### Computed Poisson's ratio, elastic constant C11 and volume per atom for crystals of space group P3m1 that contain sulfur

Calculations with PET-MAD-S 1.6+D3(BJ) in UPET 0.3.1 have now been completed for 10 crystals of space group P3m1 that contain sulfur, and the table presents the resulting Poisson's ratio, elastic constant C11 and volume per atom.

| crystal | Poisson's ratio | C11 (GPa) | volume per atom (Å³) |
|---|---|---|---|
| Mg2Cd4TeS5 | 0.367 | 84 | 25.581 |
| Sb2Te2S | 0.252 | 76 | 29.636 |
| Cd4Hg2TeS5 | 0.389 | 80 | 26.576 |
| In4TeSeS2 | 0.278 | 67 | 28.961 |
| Al4Se3S | 0.260 | 104 | 24.058 |
| Ga4TeSe2S | 0.247 | 94 | 24.953 |
| Al4TeSe2S | 0.250 | 93 | 25.416 |
| Ga3In5Se6S2 | 0.268 | 81 | 26.739 |
| In4TeSe2S | 0.275 | 67 | 29.839 |
| MgZnHgS3 | 0.358 | 90 | 22.346 |

On the whole, elastic constant C11 and volume per atom move in opposite directions across the table, although individual crystals depart from this. One departure from the trend concerns Ga4TeSe2S and MgZnHgS3. With an elastic constant C11 of 94 GPa, Ga4TeSe2S lies above MgZnHgS3 at 90 GPa, but its volume per atom, 24.953 Å³, is larger than that of MgZnHgS3, 22.346 Å³. For the series Al4TeSe2S 25.416 Å³, Ga4TeSe2S 24.953 Å³, In4TeSe2S 29.839 Å³, which changes one element down a group, the volume per atom shows no steady trend.